### Films with (11-20) faces and their density of states near the Fermi level and work function

Below, 13 films with (11-20) faces are compared by their density of states near the Fermi level and work function. Every entry is a calculated result, obtained with PBEsol in SIESTA 5.4.2. Before these calculations, all structures were relaxed with PBE.

\begin{tabular}{lrrrr}
\hline
crystal & crystal structure & film & DOS within 0.2 eV of the Fermi level (states/eV per atom) & work function (eV) \\
\hline
LaY(11-20) & R3m & 7.4 Å & 1.602 & 2.0 \\
RuMo(11-20) & R-3m & 6.9 Å & 1.181 & 4.0 \\
LaI(11-20) & NiAs type & 6.0 Å & 1.132 & 2.3 \\
MnCoGe(11-20) & P6\_3/mmc & 6.1 Å & 0.903 & 4.6 \\
TaNbN2(11-20) & P-6m2 & 4.4 Å & 0.826 & 3.7 \\
CoNiAs2(11-20) & P-3m1 & 3.6 Å & 0.555 & 4.8 \\
NbP(11-20) & WC type & 8.3 Å & 0.529 & 3.9 \\
MoSiC2(11-20) & R3m & 9.3 Å & 0.463 & 4.5 \\
TaWN2(11-20) & P3m1 & 7.7 Å & 0.426 & 3.6 \\
Al3NiPt(11-20) & P3m1 & 6.2 Å & 0.388 & 4.5 \\
Bi(11-20) & – & 14 Å, Bi at the surface & 0.279 & 3.9 \\
Li2ZnSi3(11-20) & P3m1 & 8.1 Å & 0.267 & 4.0 \\
ZrHfCN(11-20) & R3m & 8.2 Å & 0.262 & 2.9 \\
\hline
\end{tabular}

Knowing the density of states near the Fermi level of a crystal in this table says little about its work function. The work function ranges from 2.0 eV for LaY(11-20) to 4.8 eV for CoNiAs2(11-20).